This table holds calculated electron affinity and band gap for 6 films that contain sulfur. The method was HSE06, and the program was VASP 6.6.1. The input structures had been relaxed with r2SCAN first.

| crystal | crystal structure | film | electron affinity (eV) | band gap (eV) |
|---|---|---|---|---|
| HgS(110) | zinc blende | 22.9 Å | 5.2 | 0.85 |
| PtS(101) | P4_2/mmc | 18.1 Å | 4.7 | 1.40 |
| TiSnS4(110) | Imma | 7.5 Å | 5.2 | 1.44 |
| RuS2(001) | Pa-3 | 8.4 Å | 3.7 | 1.94 |
| Cu2S(001) | P4_32_12 | 10.4 Å | 3.1 | 2.18 |
| NaYbS2(11-20) | R-3m | 5.8 Å | 2.4 | 2.81 |

In most cases, where the electron affinity is larger, the band gap is smaller. The trend fails for TiSnS4(110) against PtS(101). Electron affinity: 5.2 eV and 4.7 eV. Band gap: 1.44 eV and 1.40 eV. The band gap of TiSnS4(110) is larger despite the larger electron affinity.